The table below lists the density of states near the Fermi level, change in volume per atom and distance to the site's neighbours of 8 point defects in crystals that contain silicon. I calculated all values with r2SCAN in VASP 6.6.1.

<table>
<tr><th>crystal</th><th>crystal structure</th><th>defect</th><th>DOS within 0.4 eV of the Fermi level (states/eV per atom)</th><th>change in volume (%)</th><th>mean distance to neighbours (Å)</th></tr>
<tr><td>Si2GeSnC2</td><td>I-4m2</td><td>As-doped, cell of 30 atoms</td><td>0.096</td><td>-1.86</td><td>2.000</td></tr>
<tr><td>NiSi2</td><td>fluorite</td><td>In-doped, cell of 24 atoms</td><td>0.246</td><td>2.64</td><td>2.462</td></tr>
<tr><td>CoNiSi4</td><td>P4/mmm</td><td>Au-doped, cell of 24 atoms</td><td>0.159</td><td>3.96</td><td>2.484</td></tr>
<tr><td>NiSi</td><td>P2_13</td><td>6.25% Al</td><td>0.386</td><td>2.51</td><td>2.525</td></tr>
<tr><td>Si4C</td><td>I-4m2</td><td>12.5% Sb</td><td>0.187</td><td>6.87</td><td>2.538</td></tr>
<tr><td>LaIrSi3</td><td>I4mm</td><td>6.67% Al</td><td>0.288</td><td>0.68</td><td>2.633</td></tr>
<tr><td>PtSi</td><td>Pnma</td><td>25% Zr</td><td>0.434</td><td>7.58</td><td>2.795</td></tr>
<tr><td>HfTiSi2Ge2</td><td>F222</td><td>25% Sc</td><td>0.356</td><td>0.33</td><td>2.802</td></tr>
</table>

- The density of states near the Fermi level and the distance to the site's neighbours largely move in step: the higher the one, the larger the other, as a rule.
- The rule does not hold for NiSi with 6.25% Al compared with LaIrSi3 with 6.67% Al. Its density of states near the Fermi level is higher (0.386 states/eV per atom versus 0.288 states/eV per atom), but its distance to the site's neighbours is smaller (2.525 Å versus 2.633 Å).
- The densities of states near the Fermi level range from 0.096 states/eV per atom for As-doped Si2GeSnC2 up to 0.434 states/eV per atom for PtSi with 25% Zr.